Table of lattice parameter b, density and volume per atom for crystals of space group Amm2

Below are lattice parameter b, density and volume per atom of 10 crystals of space group Amm2. We calculated them with SIESTA at the PBE+U level.

```
crystal     b (Å)  density (g/cm³)  volume per atom (Å³)
MnFeS2O8    5.317            3.486                12.025
TiGeO3      5.565            4.442                12.598
Mg2CrMoO8   5.694            3.390                13.246
HfGeO3      5.792            6.971                14.251
Zr2TiPb3O9  5.829            7.711                14.298
ZrGeO3      5.839            4.823                14.587
Ba2HfTiO6   5.879            6.965                14.234
Zr2SnPb3O9  5.899            7.938                14.876
Zr2HfPb3O9  5.910            8.381                14.880
BaSrZr2O6   8.334            5.661                14.766
```

Of all entries, Zr2HfPb3O9 has the largest volume per atom, 14.880 Å³. MnFeS2O8 has the smallest one, 12.025 Å³. The lattice parameter b tends to follow the volume per atom. Higher values of one mostly come with higher values of the other.

The tendency does not hold for Zr2TiPb3O9 compared with Ba2HfTiO6. Zr2TiPb3O9 has the larger volume per atom, 14.298 Å³ against 14.234 Å³. Its lattice parameter b of 5.829 Å is still smaller than the 5.879 Å of Ba2HfTiO6. Among the entries, 5 contain zirconium. Their volume per atom averages 14.681 Å³, while the other crystals average 13.271 Å³. Along TiGeO3 12.598 Å³, ZrGeO3 14.587 Å³, HfGeO3 14.251 Å³, the steps down the group do not all shift the volume per atom the same way. Zr2HfPb3O9 has a volume per atom of 14.880 Å³ and BaSrZr2O6 one of 14.766 Å³. Their lattice parameter b values, 5.910 Å and 8.334 Å, lie well apart.